For 13 films with (010) faces, the band gap, electron affinity and ionisation energy were calculated with PBE+D3 in SIESTA 5.4.2. The values are given below. The calculations used structures previously relaxed with PBE.

```
crystal           crystal structure   film  band gap (eV)  electron affinity (eV)  ionisation energy (eV)
Mg4CdO5(010)                   Immm  4.4 Å            2.2                   2.784                     5.0
AlGa3S6(010)                     Cm  3.7 Å            1.4                   4.071                     5.5
GaAlN2(010)                      Cm  7.9 Å            2.1                   3.474                     5.6
Au2S3(010)                     Fdd2  7.2 Å            0.4                   4.842                     5.3
Ca2PbO4(010)                   Pbam  5.0 Å            1.7                   3.065                     4.8
Cd3TeSeS(010)                  Imm2  8.8 Å            1.3                   4.097                     5.4
AlInO3(010)                      Cc  6.1 Å            2.0                   4.349                     6.4
GaAlP2(010)                  Pmc2_1  6.7 Å            1.6                   3.843                     5.5
Zn2Cd3TeSe4(010)                 Cm  8.6 Å            1.7                   3.903                     5.6
AlGaInAs3(010)                   Cm  6.2 Å            0.5                   4.553                     5.0
Cs2BrCl(010)                   C2/m  5.1 Å            4.7                   0.499                     5.2
ZnCdHgS3(010)                    Cm  4.1 Å            2.2                   3.524                     5.8
Al2AsP(010)                      Cm  9.9 Å            0.9                   4.433                     5.3
```

A tendency is seen for the band gap to be smaller in crystals whose electron affinity is larger. Against the tendency, the band gap of AlInO3(010) is larger than that of GaAlP2(010) (2.0 eV against 1.6 eV), although AlInO3(010) has the larger electron affinity (4.349 eV against 3.843 eV). An exception is also observed between ZnCdHgS3(010) and Ca2PbO4(010). With electron affinity values of 3.524 eV and 3.065 eV, the larger electron affinity belongs to ZnCdHgS3(010). However, the band gap of ZnCdHgS3(010) (2.2 eV) is larger than that of Ca2PbO4(010) (1.7 eV). The largest band gap in the table is found for Cs2BrCl(010) (4.7 eV), the smallest for Au2S3(010) (0.4 eV).